Crystals with the Heusler structure compared by elastic constant C12, elastic constant C44 and lattice parameter a

The table below lists the elastic constant C12, elastic constant C44 and lattice parameter a of 16 crystals with the Heusler structure, all calculated with PBE in the unnamed code.

\begin{tabular}{lrrr}
\hline
crystal & C12 (GPa) & C44 (GPa) & a (Å) \\
\hline
TiCo2Mo & 166.8 & 91.3 & 5.999 \\
TiAlRu2 & 148.4 & 94.4 & 6.089 \\
Ni2CuSb & 147.2 & 76.3 & 5.997 \\
Al2NiRu & 144.5 & 114.5 & 5.898 \\
Al2CoCu & 130.2 & 109.9 & 5.837 \\
TiMn2Mo & 121.3 & 82.3 & 5.950 \\
Al2RhRu & 121.2 & 115.5 & 5.997 \\
Al2FeCo & 118.9 & 141.7 & 5.718 \\
Zn2CuAu & 117.4 & 55.8 & 6.174 \\
ZnCu2Ag & 113.7 & 56.5 & 6.083 \\
Hf2TiMo & 110.4 & 41.3 & 6.742 \\
LiNi2Sn & 108.0 & 70.8 & 6.009 \\
Zn2AgAu & 102.9 & 51.5 & 6.362 \\
LiZn2Ru & 99.2 & 74.6 & 6.020 \\
ZnCd2Ag & 67.1 & 24.9 & 6.733 \\
Mg2ZnAg & 51.9 & 47.0 & 6.639 \\
\hline
\end{tabular}

The lattice parameter a and the elastic constant C44 tend to move in opposite directions: a larger lattice parameter a mostly goes with a lower elastic constant C44. One case running against this is TiAlRu2, whose lattice parameter a (6.089 Å) exceeds that of Ni2CuSb (5.997 Å) while its elastic constant C44 (94.4 GPa) is higher than that of Ni2CuSb (76.3 GPa).

Averaged over the 4 crystals that contain silver, the lattice parameter a is 6.454 Å. For the remaining crystals it is 6.036 Å. The largest lattice parameter a in the table belongs to Hf2TiMo, at 6.742 Å, and the smallest to Al2FeCo, at 5.718 Å.